## Table of volume per atom, band gap, effective hole mass and density for crystals that contain selenium

The table lists volume per atom, band gap, effective hole mass and density for 6 crystals that contain selenium, calculated with PBEsol in GPAW 26.7.0.

| crystal | structure | volume per atom (Å³) | band gap (eV) | hole mass (mₑ) | density (g/cm³) |
|---|---|---|---|---|---|
| Hf2Pt2SeS7 | Cm | 20.6 | 0.5 | 0.5 | 7.062 |
| LiAsSe2 | R3m | 20.6 | 0.5 | 0.4 | 4.827 |
| SrMgSe2 | R-3m | 24.8 | 2.2 | 0.3 | 4.523 |
| KSc2AgSe4 | P2/m | 23.1 | 0.9 | 0.3 | 4.962 |
| CaPbSe2 | R-3m | 27.1 | 1.2 | 0.3 | 6.209 |
| ZrHfSe4 | Pc | 22.3 | 0.5 | 0.3 | 7.274 |

Crystals with a larger band gap mostly have a larger volume per atom as well. An exception appears with SrMgSe2 (band gap 2.2 eV, volume per atom 24.8 Å³) and CaPbSe2 (band gap 1.2 eV, volume per atom 27.1 Å³): the crystal with the larger band gap, SrMgSe2, has the smaller volume per atom.